The density and volume per atom of crystals of space group Cm

For 13 crystals of space group Cm, we collect here the density and volume per atom as calculated with PBEsol using VASP. Unlike the other columns, the mean atomic mass comes from the formula alone rather than from the calculations.

| crystal | mean atomic mass (u) | density (g/cm³) | volume per atom (Å³) |
|---|---|---|---|
| CoNiPt6Si8 | 95 | 11.1 | 14.1 |
| Au4Pb2SbAsP2 | 146 | 10.2 | 23.7 |
| Sb4Te3S3 | 97 | 5.8 | 27.5 |
| Y3Sc2Ga3N8 | 42 | 5.6 | 12.5 |
| Ga3In2Sb4As | 100 | 5.6 | 29.6 |
| ZnCdSe2 | 84 | 5.5 | 25.2 |
| Mg6Bi3Sb | 89 | 5.5 | 27.1 |
| Cu5TeS4 | 57 | 5.3 | 18.1 |
| Mn2WSiO7 | 39 | 5.2 | 12.5 |
| Ga2In2SbP3 | 73 | 4.9 | 24.6 |
| Al3Ga3AsN5 | 36 | 4.8 | 12.6 |
| ScAl2B5As8 | 47 | 4.6 | 16.8 |
| Al4Ga4PN7 | 32 | 4.5 | 11.9 |

There is a general trend for the density to be higher where the mean atomic mass is higher. Not every crystal follows this pattern. Compare Ga2In2SbP3 and Y3Sc2Ga3N8, whose mean atomic mass values are 73 u and 42 u, respectively. Although the mean atomic mass of Ga2In2SbP3 is higher, its density (4.9 g/cm³) is lower than that of Y3Sc2Ga3N8 (5.6 g/cm³). Ga2In2SbP3 is the less dense of the two even though its atoms are heavier. The reason is that they take up more room, with a volume per atom of 24.6 Å³ against 12.5 Å³ for Y3Sc2Ga3N8. Since density is mean atomic mass divided by volume per atom, the extra room more than offsets the heavier atoms. The density spans from 4.5 g/cm³ for Al4Ga4PN7 up to 11.1 g/cm³ for CoNiPt6Si8. On average, the density comes to 4.6 g/cm³ for the 3 crystals that contain aluminium and to 6.5 g/cm³ for the others.